**Progress table: maximum atomic spin moment and gap between filled and empty levels of carbon-doped crystals**

The table below lists the maximum atomic spin moment and gap between filled and empty levels I have calculated so far for 8 carbon-doped crystals, using r2SCAN in the unnamed code.

| crystal | crystal structure | defect | max. spin moment of an atom (μB) | gap between filled and empty levels (eV) |
|---|---|---|---|---|
| NiO | rock salt | C-doped, cell of 32 atoms | 1.696 | 0.0 |
| YScInN3 | I4mm | C-doped, cell of 30 atoms | 0.522 | 0.2 |
| Ge3N4 | P6_3/m | C-doped, cell of 42 atoms | 0.466 | 1.7 |
| SiGe5N8 | Pm | C-doped, cell of 28 atoms | 0.461 | 1.3 |
| Mg3BN3 | P4/mmm | C-doped, cell of 56 atoms | 0.418 | 0.0 |
| Al5GaN6 | P3m1 | C-doped, cell of 48 atoms | 0.391 | 0.0 |
| ScAlGa2In2N6 | Cm | C-doped, cell of 36 atoms | 0.364 | 0.2 |
| ZnAl6SiN8 | Pm | C-doped, cell of 32 atoms | 0.344 | 0.9 |

Knowing the maximum atomic spin moment of a crystal here tells me little about its gap between filled and empty levels. The maximum atomic spin moment ranges from 0.344 μB for C-doped ZnAl6SiN8 to 1.696 μB for C-doped NiO.